For each of 9 films that contain sulfur, the table records the band gap, work function and mean nearest-neighbour distance as calculated with LDA in SIESTA 5.4.2.

| crystal | crystal structure | film | band gap (eV) | work function (eV) | mean nearest-neighbour distance (Å) |
|---|---|---|---|---|---|
| Ru2SO3(100) | – | 9 Å, S at the surface | 0.00 | 5.6 | 1.963 |
| Ir2SO3(100) | – | 9 Å, S at the surface | 0.00 | 5.6 | 1.986 |
| Ni3S2(0001) | R32 | 4.7 Å | 0.00 | 5.5 | 2.163 |
| ZnNiS4(010) | P2_1/c | 5.7 Å | 0.00 | 5.2 | 2.192 |
| NiS(11-20) | NiAs type | 3.4 Å | 0.00 | 5.2 | 2.203 |
| Ni3TeS2(001) | – | 14 Å, Te at the surface | 0.00 | 4.2 | 2.281 |
| ScS(001) | rock salt | 10.3 Å | 0.00 | 3.0 | 2.500 |
| CdS(110) | rock salt | 9.5 Å | 0.00 | 4.9 | 2.598 |
| Cr3Te2S(10-10) | – | 10 Å, S at the surface | 0.00 | 4.7 | 2.651 |

A larger mean nearest-neighbour distance generally goes with a smaller work function in this table, with some exceptions. Compared with Ni3TeS2(001), CdS(110) has the larger mean nearest-neighbour distance (2.598 Å against 2.281 Å) and yet the larger work function (4.9 eV against 4.2 eV). Of the crystals listed, Cr3Te2S(10-10) has the largest mean nearest-neighbour distance, at 2.651 Å, and Ru2SO3(100) the smallest, at 1.963 Å.